Computed effective electron mass, minimum optical phonon frequency, volume per atom and longitudinal speed of sound for crystals that contain magnesium

This table covers 10 crystals that contain magnesium. For each crystal it gives the effective electron mass, minimum optical phonon frequency, volume per atom and longitudinal speed of sound. The values come from calculations with PBEsol in Quantum ESPRESSO.

| crystal | electron mass (mₑ) | min. optical phonon at Γ (cm⁻¹) | volume per atom (Å³) | longitudinal speed of sound (km/s) |
|---|---|---|---|---|
| MgZrB2O6 (R-3) | 2.363 | 164.71 | 9.9 | 7.92 |
| MgGeO2 (R-3m) | 0.506 | −100.54 | 11.3 | 6.81 |
| MgCdO2 (Pmmn) | 0.215 | 92.21 | 11.3 | 6.26 |
| Ca2MgO3 (P-3m1) | 0.661 | 162.84 | 12.1 | 8.19 |
| Rb2MgC2O6 (R-3m) | 1.238 | 70.75 | 13.0 | 4.80 |
| Mg2C (antifluorite) | 0.257 | 374.11 | 13.3 | 9.02 |
| MgSiAs2 (Pna2_1) | 0.374 | 55.94 | 23.5 | 5.22 |
| MgHgS2 (P-4m2) | 0.143 | 51.13 | 23.9 | 4.00 |
| MgCd3Se2S2 (Cmm2) | 0.124 | 44.58 | 25.9 | 4.05 |
| Mg3HgSe4 (P-43m) | 0.132 | 37.69 | 26.8 | 3.85 |

The minimum optical phonon frequency ranges from −100.54 cm⁻¹ for MgGeO2 to 374.11 cm⁻¹ for Mg2C. Crystals with a higher longitudinal speed of sound mostly have a higher minimum optical phonon frequency as well. An exception is MgGeO2. Its longitudinal speed of sound of 6.81 km/s is higher than the 4.80 km/s of Rb2MgC2O6. Its minimum optical phonon frequency of −100.54 cm⁻¹ is lower than the 70.75 cm⁻¹ of Rb2MgC2O6. Check the phonon table for negative frequencies. Each one stands for an imaginary frequency. Their presence means that this form of the structure is not stable. Not every crystal here has been made. These calculations cannot tell which ones can be. Some are known only from calculations.